Calculated basal-plane lattice thermal conductivity at 300 K and mean nearest-neighbour distance of crystals of space group P3m1

For this numerical experiment the basal-plane lattice thermal conductivity at 300 K and mean nearest-neighbour distance of 13 crystals of space group P3m1 were calculated with PBEsol, using VASP, and the results are collected in the following table.

```
crystal      basal-plane lattice thermal conductivity at 300 K (W/(m K))  mean nearest-neighbour distance (Å)
Al2Ga4Sb3P3                                                           16                                 2.46
Al2InAs2P                                                             20                                 2.46
Zn5HgSe2S4                                                             4                                 2.35
MgZn2SeS2                                                             14                                 2.35
ScGa5N6                                                              104                                 1.96
LuYO3                                                                  5                                 2.23
Ga2InAs2P                                                             17                                 2.45
AlGaInSb3                                                             14                                 2.70
B8PN7                                                                220                                 1.60
Hg4Te2SeS                                                              1                                 2.68
ScAl5N6                                                              131                                 1.91
ScIn5N6                                                               71                                 2.14
Ga8AsN7                                                               46                                 1.98
```

Within the table, B8PN7 has the highest basal-plane lattice thermal conductivity at 300 K, at 220 W/(m K), while Hg4Te2SeS has the lowest, at 1 W/(m K). On the whole, the mean nearest-neighbour distance is smaller where the basal-plane lattice thermal conductivity at 300 K is higher, even if not every pair of crystals follows this pattern. Not all crystals follow the trend, as Al2InAs2P and LuYO3 show. The basal-plane lattice thermal conductivity at 300 K is higher for Al2InAs2P (20 W/(m K) versus 5 W/(m K)), but the mean nearest-neighbour distance of Al2InAs2P, 2.46 Å, is larger than that of LuYO3, 2.23 Å. Averaged over the 5 crystals that contain nitrogen, the basal-plane lattice thermal conductivity at 300 K comes to 114 W/(m K), compared with 11 W/(m K) for the others.